## Calculated effective hole mass, minimum direct gap and density of crystals of space group R-3m that contain nitrogen

Below are effective hole mass, minimum direct gap and density of 10 crystals of space group R-3m that contain nitrogen, calculated with r2SCAN using VASP.

```
crystal,hole mass (mₑ),minimum direct gap (eV),density (g/cm³)
KN3,2.3,4.98,1.662
Sc4InN5,0.4,1.80,5.170
YSc2GaN4,0.6,1.84,5.393
Y2ScGaN4,0.6,1.82,5.783
Y6ScGaN8,0.5,1.26,5.805
YSc2In2N5,0.4,1.58,6.317
ScGaIn2N4,0.5,1.71,7.184
In3BN4,0.6,0.83,7.829
Hf5GeN8,0.6,1.26,10.095
TaAuN2,0.2,0.60,12.575
```

Density ranges from 1.662 g/cm³ for KN3 up to 12.575 g/cm³ for TaAuN2. On the whole, density runs against minimum direct gap: where the minimum direct gap is larger, the density tends to be lower. The trend does not hold for ScGaIn2N4 and Y6ScGaN8. Although the minimum direct gap of ScGaIn2N4 is larger (1.71 eV versus 1.26 eV), its density is higher (7.184 g/cm³ versus 5.805 g/cm³).